Here we look at 12 crystals of four elements. Their band gaps, given in the table, come from calculations with HLE16 carried out in VASP. We start from structures that had already been relaxed with HSE06. The mean atomic mass is simply obtained from the formula of each crystal, not from the calculations.

| crystal | structure | mean atomic mass (u) | band gap (eV) |
|---|---|---|---|
| CdCu2SiTe4 | I-42m | 97.2 | 1.0 |
| NbAg3Te3Se | R3m | 109.8 | 1.1 |
| Pb4TeSeS2 | P2/m | 137.4 | 1.3 |
| Pb8Te3SeS4 | Pm | 140.5 | 1.4 |
| LaAlAu2O4 | C2/m | 78.0 | 1.5 |
| AlGaAsP | Pmm2 | 50.7 | 1.9 |
| BaSrTi2O6 | Pmm2 | 41.7 | 2.2 |
| BaCaTi2O6 | Pmm2 | 36.9 | 2.2 |
| Ba2TaBiO6 | C2/m | 76.1 | 3.0 |
| Ba2ScTaO6 | Fm-3m | 59.7 | 3.2 |
| Zn2SiSnO6 | R3 | 37.4 | 3.6 |
| HfZn2SnO6 | R3 | 52.4 | 3.7 |

The band gap is largest for HfZn2SnO6, at 3.7 eV, and smallest for CdCu2SiTe4, at 1.0 eV. If we order the crystals by band gap, the mean atomic mass mostly decreases along the list, so a larger band gap tends to come with a lower mean atomic mass. HfZn2SnO6 and BaCaTi2O6 go against this tendency. HfZn2SnO6 has the larger band gap (3.7 eV against 2.2 eV), yet its mean atomic mass is higher: 52.4 u against 36.9 u. Among the crystals, 4 contain tellurium. Their mean band gap is 1.2 eV, against 2.7 eV for the others.